The table lists the maximum gap near the Fermi level and maximum atomic spin moment of 13 point defects in crystals that contain oxygen. We calculate all values with LDA in Quantum ESPRESSO 7.5. Before these calculations, we relax the crystal structures with r2SCAN.

```json
[
  {"crystal": "ZrHfO4", "crystal structure": "Pc", "defect": "La-doped, cell of 24 atoms", "max. gap near the Fermi level (eV)": 3.771, "max. spin moment of an atom (μB)": 0.45},
  {"crystal": "SiGeN2O", "crystal structure": "Cc", "defect": "25% Ga", "max. gap near the Fermi level (eV)": 3.275, "max. spin moment of an atom (μB)": 0.20},
  {"crystal": "YAl3O6", "crystal structure": "R3", "defect": "8.33% Ge", "max. gap near the Fermi level (eV)": 2.946, "max. spin moment of an atom (μB)": 0.19},
  {"crystal": "Na7Al3O8", "crystal structure": "P-1", "defect": "Al vacancy (site 3 of 3), cell of 35 atoms", "max. gap near the Fermi level (eV)": 2.531, "max. spin moment of an atom (μB)": 0.68},
  {"crystal": "Ta2O5", "crystal structure": "Pmmn", "defect": "25% Al", "max. gap near the Fermi level (eV)": 1.209, "max. spin moment of an atom (μB)": 0.83},
  {"crystal": "Li2SiO3", "crystal structure": "Cmc2_1", "defect": "Li-on-Si antisite, cell of 36 atoms", "max. gap near the Fermi level (eV)": 4.432, "max. spin moment of an atom (μB)": 0.86},
  {"crystal": "Ba2SrWO6", "crystal structure": "R-3", "defect": "W-on-Ba antisite, cell of 30 atoms", "max. gap near the Fermi level (eV)": 1.338, "max. spin moment of an atom (μB)": 0.78},
  {"crystal": "Al2O3", "crystal structure": "R3m", "defect": "Al vacancy (5-fold site), cell of 34 atoms", "max. gap near the Fermi level (eV)": 3.920, "max. spin moment of an atom (μB)": 0.41},
  {"crystal": "MgO", "crystal structure": "rock salt", "defect": "As-doped, cell of 54 atoms", "max. gap near the Fermi level (eV)": 3.569, "max. spin moment of an atom (μB)": 0.25},
  {"crystal": "Al4CdO7", "crystal structure": "C2/c", "defect": "12.5% Hg", "max. gap near the Fermi level (eV)": 2.096, "max. spin moment of an atom (μB)": 0.17},
  {"crystal": "CaAs2O6", "crystal structure": "P-31m", "defect": "Sn-doped, cell of 27 atoms", "max. gap near the Fermi level (eV)": 3.409, "max. spin moment of an atom (μB)": 0.07},
  {"crystal": "SiO2", "crystal structure": "P3_221", "defect": "11.1% Sb", "max. gap near the Fermi level (eV)": 3.471, "max. spin moment of an atom (μB)": 0.20},
  {"crystal": "LiO", "crystal structure": "P6_3/mmc", "defect": "Mg-doped, cell of 32 atoms", "max. gap near the Fermi level (eV)": 1.391, "max. spin moment of an atom (μB)": 0.13}
]
```

We find no clear connection between the maximum atomic spin moment and the maximum gap near the Fermi level of these crystals. The Li-on-Si antisite in Li2SiO3 has the largest maximum atomic spin moment in the table (0.86 μB), and Sn-doped CaAs2O6 has the smallest maximum atomic spin moment (0.07 μB).